## Computed density of states near the Fermi level and formation energy of crystals of three elements

This table holds calculated density of states near the Fermi level and formation energy for 14 crystals of three elements. The calculations used PBEsol and were run in Quantum ESPRESSO. The mean atomic mass is fixed by the formula of each crystal, so it is not an output of the calculations.

```json
[
  {"crystal": "InAu2Sn (Pmn2_1)", "DOS within 0.2 eV of the Fermi level (states/eV per atom)": 0.4, "formation energy (eV/atom)": -0.192, "mean atomic mass (u)": 157},
  {"crystal": "CuAgAu2 (Heusler)", "DOS within 0.2 eV of the Fermi level (states/eV per atom)": 0.3, "formation energy (eV/atom)": 0.016, "mean atomic mass (u)": 141},
  {"crystal": "YMgTl (P-62m)", "DOS within 0.2 eV of the Fermi level (states/eV per atom)": 0.2, "formation energy (eV/atom)": -0.419, "mean atomic mass (u)": 106},
  {"crystal": "Ti4CuAg (P4/mmm)", "DOS within 0.2 eV of the Fermi level (states/eV per atom)": 0.6, "formation energy (eV/atom)": -0.108, "mean atomic mass (u)": 60},
  {"crystal": "Co3Ni3Pt (R3m)", "DOS within 0.2 eV of the Fermi level (states/eV per atom)": 1.2, "formation energy (eV/atom)": 0.048, "mean atomic mass (u)": 78},
  {"crystal": "TaNb4C5 (P-6m2)", "DOS within 0.2 eV of the Fermi level (states/eV per atom)": 0.8, "formation energy (eV/atom)": -0.225, "mean atomic mass (u)": 61},
  {"crystal": "In2TeS (R-3m)", "DOS within 0.2 eV of the Fermi level (states/eV per atom)": 0.5, "formation energy (eV/atom)": -0.345, "mean atomic mass (u)": 97},
  {"crystal": "NiIrGe (P6_3/mmc)", "DOS within 0.2 eV of the Fermi level (states/eV per atom)": 0.6, "formation energy (eV/atom)": -0.158, "mean atomic mass (u)": 108},
  {"crystal": "Au2GeS3 (Imm2)", "DOS within 0.2 eV of the Fermi level (states/eV per atom)": 0.3, "formation energy (eV/atom)": -0.051, "mean atomic mass (u)": 94},
  {"crystal": "Fe5Co4Ni (P4/mmm)", "DOS within 0.2 eV of the Fermi level (states/eV per atom)": 0.9, "formation energy (eV/atom)": -0.013, "mean atomic mass (u)": 57},
  {"crystal": "VCu4O4 (I-4)", "DOS within 0.2 eV of the Fermi level (states/eV per atom)": 0.5, "formation energy (eV/atom)": -1.041, "mean atomic mass (u)": 41},
  {"crystal": "Li2GaPd (F-43m)", "DOS within 0.2 eV of the Fermi level (states/eV per atom)": 0.4, "formation energy (eV/atom)": -0.541, "mean atomic mass (u)": 48},
  {"crystal": "NaYBi (I4/mmm)", "DOS within 0.2 eV of the Fermi level (states/eV per atom)": 0.6, "formation energy (eV/atom)": -0.454, "mean atomic mass (u)": 107},
  {"crystal": "LiPbH3 (cubic perovskite)", "DOS within 0.2 eV of the Fermi level (states/eV per atom)": 0.1, "formation energy (eV/atom)": 0.141, "mean atomic mass (u)": 43}
]
```

The mean atomic mass does not follow the density of states near the Fermi level in any clear way here. In this set, Co3Ni3Pt has the highest density of states near the Fermi level and LiPbH3 the lowest density of states near the Fermi level, with values of 1.2 states/eV per atom and 0.1 states/eV per atom.